## Electron affinity, ionisation energy and band gap of films with (10-10) faces

The table below lists electron affinity, ionisation energy and band gap for 10 films with (10-10) faces, all calculated with HSEsol in VASP. All geometries had been relaxed with PBEsol before this step.

```
crystal           crystal structure                     film  electron affinity (eV)  ionisation energy (eV)  band gap (eV)
InN(10-10)                 wurtzite                   12.3 Å                   4.896                    5.78           0.88
Pb3Te2Se(10-10)               P-3m1                   15.5 Å                   4.020                    4.93           0.91
In3BiSb2(10-10)                   –  12 Å, Bi at the surface                   3.537                    4.46           0.92
In3Sb2P(10-10)                    –   12 Å, P at the surface                   4.385                    5.33           0.95
In3Sb2As(10-10)                   –  12 Å, As at the surface                   4.146                    5.22           1.07
Si(10-10)                  P6_3/mmc         13.3 Å, H-capped                   3.626                    4.92           1.29
Al6SeC3S2(10-10)               P31m                   10.4 Å                   2.990                    5.30           2.31
SnC(10-10)                   P6_3mc          6.2 Å, H-capped                   2.083                    5.18           3.10
ZnSe(10-10)                wurtzite                    3.4 Å                   3.030                    6.37           3.34
C(10-10)                   P6_3/mmc          4.3 Å, H-capped                   0.850                    4.27           3.42
```

Of all crystals in the table, C(10-10) has the largest band gap (3.42 eV) and InN(10-10) the smallest band gap (0.88 eV). There is a general tendency for a larger electron affinity to come with a smaller band gap. Compare In3Sb2P(10-10) with Pb3Te2Se(10-10): electron affinity is 4.385 eV and 4.020 eV, band gap is 0.95 eV and 0.91 eV. So In3Sb2P(10-10) has the larger electron affinity but the larger band gap.